Table of minimum direct gaps for crystals of three elements

For 11 crystals of three elements, the minimum direct gaps were calculated with PBE0@PBE, using GPAW, and are collected in the table below. The geometry of each crystal was taken from a previous relaxation with PBEsol. The mean atomic mass in the table is fixed by the formula of each crystal, so no calculation is needed for it.

<table>
<tr><th>crystal</th><th>structure</th><th>minimum direct gap (eV)</th><th>mean atomic mass (u)</th></tr>
<tr><td>W3MoSe12</td><td>P4</td><td>1.433</td><td>99.70</td></tr>
<tr><td>Ca3SbAs</td><td>Pm-3m</td><td>1.627</td><td>63.38</td></tr>
<tr><td>Ga3P2N</td><td>I-4m2</td><td>1.754</td><td>47.52</td></tr>
<tr><td>BaLiAs</td><td>P-6m2</td><td>1.869</td><td>73.06</td></tr>
<tr><td>OsSnS</td><td>Pmn2_1</td><td>2.200</td><td>113.67</td></tr>
<tr><td>ZrSn3S8</td><td>R-3m</td><td>2.275</td><td>58.65</td></tr>
<tr><td>LiBiO3</td><td>R-3c</td><td>2.419</td><td>52.78</td></tr>
<tr><td>WMoO6</td><td>P6/mmm</td><td>2.475</td><td>46.97</td></tr>
<tr><td>CaLiAs</td><td>P-6m2</td><td>2.575</td><td>40.65</td></tr>
<tr><td>AlGa2P3</td><td>I-4m2</td><td>3.136</td><td>43.23</td></tr>
<tr><td>Ca3ZnO4</td><td>Pmm2</td><td>4.468</td><td>31.20</td></tr>
</table>

As a tendency, a larger minimum direct gap goes with a lower mean atomic mass. A few crystals may depart from it. Not every pair follows the tendency. OsSnS has the larger minimum direct gap (2.200 eV, compared with 1.627 eV for Ca3SbAs), yet its mean atomic mass is higher (113.67 u, compared with 63.38 u). ZrSn3S8 and Ga3P2N also go against the tendency. The minimum direct gap of ZrSn3S8 is larger, 2.275 eV compared with 1.754 eV, but its mean atomic mass is higher, with 58.65 u against 47.52 u for Ga3P2N.